### Calculated values of defect formation energy, maximum shift of a host atom and density of states near the Fermi level across point defects in crystals that contain antimony

For 7 point defects in crystals that contain antimony, we calculated the defect formation energy, maximum shift of a host atom and density of states near the Fermi level with PBE, using VASP, and the results are collected in the table below.

```
crystal   crystal structure                               defect  defect formation energy (eV)  max. shift of a host atom (Å)  DOS within 0.4 eV of the Fermi level (states/eV per atom)
CaGa2Sb2               R-3m         Ca vacancy, cell of 34 atoms                           2.3                            0.1                                                      0.170
InPt6Sb              P4/mmm         Sb vacancy, cell of 31 atoms                           1.7                            0.1                                                      0.600
Ga2SbP                  R3m   Sb-on-P antisite, cell of 28 atoms                           0.3                            0.2                                                      0.048
GaSb                  I-4m2  Sb-on-Ga antisite, cell of 32 atoms                           0.2                            0.3                                                      0.443
Cu2Sb                P4/nmm     N interstitial, cell of 25 atoms                           2.7                            0.3                                                      0.329
CsBaSb4                  Pm         Ba vacancy, cell of 35 atoms                           3.2                            0.5                                                      0.411
Sb                     R-3m     C interstitial, cell of 33 atoms                           3.5                            0.7                                                      0.310
```

The highest density of states near the Fermi level in the table belongs to the Sb vacancy in InPt6Sb (0.600 states/eV per atom), and the lowest belongs to the Sb-on-P antisite in Ga2SbP (0.048 states/eV per atom). No clear connection between the density of states near the Fermi level and the defect formation energy emerges from these values. The 3 crystals that contain gallium have a mean density of states near the Fermi level of 0.220 states/eV per atom, while the others average 0.412 states/eV per atom.